We begin with a table of 11 point defects in crystals that contain nitrogen, giving the maximum shift of a host atom and defect formation energy of each as calculated with MACE-MPA-0 in the program MACE 0.3.16.

| crystal | crystal structure | defect | max. shift of a host atom (Å) | defect formation energy (eV) |
|---|---|---|---|---|
| NbN | WC type | N interstitial, cell of 55 atoms | 0.636 | 5.7 |
| Mg2SiGeN4 | Pc | Ge-on-N antisite (site 2 of 4), cell of 32 atoms | 0.569 | 5.3 |
| GaInN2 | P3m1 | Ga interstitial, cell of 49 atoms | 1.232 | 3.7 |
| HfSi5N8 | I-4 | N vacancy (next to 2 Si), cell of 27 atoms | 0.356 | 2.6 |
| Hf2NbN3 | Immm | N vacancy (site 2 of 2), cell of 29 atoms | 0.135 | 2.2 |
| Nb4CN2 | I-4m2 | N vacancy (site 1 of 2), cell of 34 atoms | 0.038 | 2.0 |
| Sr6BiSbN2 | Fm-3m | Kr interstitial, cell of 31 atoms | 0.428 | 1.2 |
| Sc5InN6 | Cmmm | H interstitial, cell of 25 atoms | 0.117 | 0.7 |
| WMoN2 | P3m1 | W vacancy (site 1 of 2), cell of 31 atoms | 0.101 | -0.1 |
| NbVN2 | Pmm2 | Nb-on-V antisite, cell of 32 atoms | 0.059 | -0.3 |
| Hf2CN | R-3m | N-on-C antisite, cell of 28 atoms | 0.023 | -1.7 |

As a general tendency, where the defect formation energy is higher, the maximum shift of a host atom is larger too. Compare the N vacancy in Hf2NbN3 with the Kr interstitial in Sr6BiSbN2: the N vacancy in Hf2NbN3 has the higher defect formation energy, 2.2 eV as against 1.2 eV, and yet its maximum shift of a host atom (0.135 Å) is smaller than that of the Kr interstitial in Sr6BiSbN2 (0.428 Å). The largest maximum shift of a host atom in the table belongs to the Ga interstitial in GaInN2, at 1.232 Å, and the smallest to the N-on-C antisite in Hf2CN, at 0.023 Å. All defects are taken as neutral, with energies referred to atoms exchanged with the pure elements.